Sheets that contain tin: calculated mean nearest-neighbour distance and layer spacing

Calculations with PET-OMat-S+D3(BJ) in UPET 0.3.1 supply the mean nearest-neighbour distance and layer spacing of the 17 sheets that contain tin gathered in the following table.

\begin{tabular}{lrrr}
\hline
crystal & form & mean nearest-neighbour distance (Å) & layer spacing (Å) \\
\hline
Sn2Se3S & 3 layers & 2.6656 & 6.01 \\
SnSe2 & 4 layers & 2.7314 & 6.03 \\
CdSnS2 & 3 layers & 2.5523 & 7.64 \\
Sn3SeS5 & 2 layers & 2.5933 & 5.94 \\
PtSnSe3S & 4 layers & 2.5052 & 5.36 \\
ZrSnS4 & 2 layers & 2.5575 & 5.76 \\
PtSnS4 & 3 layers & 2.4251 & 5.28 \\
PtSn2Se4S2 & 2 layers & 2.5490 & 5.68 \\
HfSn2SeS5 & 2 layers & 2.5703 & 5.91 \\
SnS2 & 3 layers & 2.5811 & 5.86 \\
Sn2SeS3 & 4 layers & 2.6046 & 5.94 \\
SnO & 4 layers & 2.1467 & 5.67 \\
SnSb2Te2Se2 & 2 layers & 2.9265 & 13.44 \\
HfSnSe2S2 & 2 layers & 2.5821 & 5.98 \\
SnPbI4 & 3 layers & 3.1997 & 6.99 \\
ZrSnSe2S2 & 2 layers & 2.5957 & 5.94 \\
SnSeS & 4 layers & 2.6435 & 5.97 \\
\hline
\end{tabular}

Of the crystals listed, SnPbI4 has the largest mean nearest-neighbour distance, 3.1997 Å, and SnO the smallest, 2.1467 Å. In general, a larger mean nearest-neighbour distance goes together with a larger layer spacing, though not in every case. For Sn2SeS3, the mean nearest-neighbour distance of 2.6046 Å exceeds the 2.5523 Å of CdSnS2, yet its layer spacing is smaller, 5.94 Å against 7.64 Å, contrary to the trend.